The electron affinity, ionisation energy and band gap shown below for 7 films that contain zinc were calculated with rSCAN, with every run done in VASP 6.6.1. Before these calculations, all structures were relaxed with a different method, PBEsol.

```
crystal	crystal structure	film	electron affinity (eV)	ionisation energy (eV)	band gap (eV)
ZnSiAs2(110)	I-42d	7.9 Å	4.6	5.4	0.73
Zn2TeS(11-20)	P3m1	8.1 Å	3.3	5.8	2.46
ZnGeN2(100)	Pna2_1	8.2 Å	4.3	5.8	1.48
ZnCd2Hg2S5(100)	Imm2	4.1 Å	4.0	5.9	1.95
MgZnO2(11-20)	P3m1	9.8 Å	3.5	6.0	2.59
ZnHgSeS(11-20)	P3m1	8.1 Å	4.4	6.1	1.66
ZnCd3Se4(010)	Cm	4.2 Å	3.6	6.2	2.63
```

On the whole, the larger the band gap, the smaller the electron affinity. The trend has exceptions. ZnCd3Se4(010) has a larger band gap than Zn2TeS(11-20) (2.63 eV against 2.46 eV), yet its electron affinity, 3.6 eV, is larger than that of Zn2TeS(11-20), 3.3 eV. Of all the crystals in the table, ZnCd3Se4(010) has the largest band gap (2.63 eV) and ZnSiAs2(110) has the smallest band gap (0.73 eV).